**Density of states near the Fermi level and work function for a set of films with (101) faces**

This table holds 12 films with (101) faces. The density of states near the Fermi level and work function shown for each were calculated with r2SCAN in GPAW 26.7.0. For the structures themselves I relied on a prior relaxation with PBE.

```
crystal          crystal structure                     film  DOS within 0.2 eV of the Fermi level (states/eV per atom)  work function (eV)
WSi2(101)                   I4/mmm                   14.9 Å                                                       0.35                 5.1
Al10Cu3Ru2(101)                  –  10 Å, Ru at the surface                                                       0.35                 4.7
Al2Cu(101)                       –  10 Å, Cu at the surface                                                       0.36                 4.6
Ti3H4Cl2(101)                    –   8 Å, Cl at the surface                                                       0.37                 3.9
TaSi2(101)                  I4/mmm                    9.1 Å                                                       0.48                 4.9
TiH2(101)                   I4/mmm                   10.2 Å                                                       0.49                 4.1
BaRu2As2(101)               I4/mmm                   11.9 Å                                                       0.59                 4.2
SrRh2Ge2(101)               I4/mmm                    7.9 Å                                                       0.66                 4.3
Ta2Si(101)                  I4/mcm                    3.9 Å                                                       0.76                 4.1
Hf2Ga(101)                  I4/mcm                   10.4 Å                                                       0.84                 3.7
NiAgRu2(101)                     –   8 Å, Ag at the surface                                                       1.27                 4.5
NiRu(101)                        –   8 Å, Ni at the surface                                                       1.32                 5.2
```

The work function ranges from 3.7 eV for Hf2Ga(101) up to 5.2 eV for NiRu(101). Among these crystals, knowing the density of states near the Fermi level tells me little about the work function.